### Calculated values of density and lattice parameter a: crystals with the rock-salt structure

Calculated density and lattice parameter a are given below for 13 crystals with the rock-salt structure. All values were obtained with BLYP+D3(BJ) using VASP.

```
crystal	density (g/cm³)	a (Å)
NaCl	2.3	5.50
KF	2.6	5.29
KBr	2.9	6.51
AlN	4.2	4.02
TiH	4.8	4.07
TiC	5.1	4.29
NiO	6.7	4.21
ZrC	6.7	4.68
InAs	6.8	5.71
TiTe	6.8	5.56
PbSe	8.1	6.17
HfC	12.8	4.62
TaN	15.2	4.40
```

Knowing the lattice parameter a of a crystal in this set gives little indication of its density.